### Table of density, volume per atom and formation energy for crystals of space group Fmmm

Calculations with r2SCAN in the unnamed plane-wave code gave the density, volume per atom and formation energy of 12 crystals of space group Fmmm, which are collected in the table below.

| crystal | density (g/cm³) | volume per atom (Å³) | formation energy (eV/atom) |
|---|---|---|---|
| TaW6 | 18.87 | 16.14 | −0.035 |
| Nb2W3 | 14.76 | 16.59 | −0.046 |
| Fe2Co3Pt3 | 13.83 | 13.12 | −0.218 |
| WMo2 | 13.22 | 15.73 | 0.001 |
| HfMoSi | 10.39 | 16.12 | −0.509 |
| TaNbSi | 10.35 | 16.15 | −0.621 |
| Al6NiRh3IrRu | 8.74 | 13.02 | −1.013 |
| W2MoSi6 | 8.70 | 13.40 | −0.366 |
| ZrMoSi | 7.28 | 16.36 | −0.532 |
| TiMoSi | 6.44 | 14.77 | −0.576 |
| Ni3CuO4 | 6.35 | 9.92 | −0.980 |
| Rb2As3 | 3.67 | 35.79 | −0.557 |

A higher formation energy was usually found in the crystals whose density was higher. One exception was Al6NiRh3IrRu, whose density of 8.74 g/cm³ was higher than the 3.67 g/cm³ of Rb2As3, while its formation energy, −1.013 eV/atom, was lower than that of Rb2As3, −0.557 eV/atom.

The formation energy of Al6NiRh3IrRu was −1.013 eV/atom and that of W2MoSi6 was −0.366 eV/atom, a clear difference, while their density was nearly equal at 8.74 g/cm³ and 8.70 g/cm³. The highest density in the table was that of TaW6 (18.87 g/cm³), and the lowest was that of Rb2As3 (3.67 g/cm³).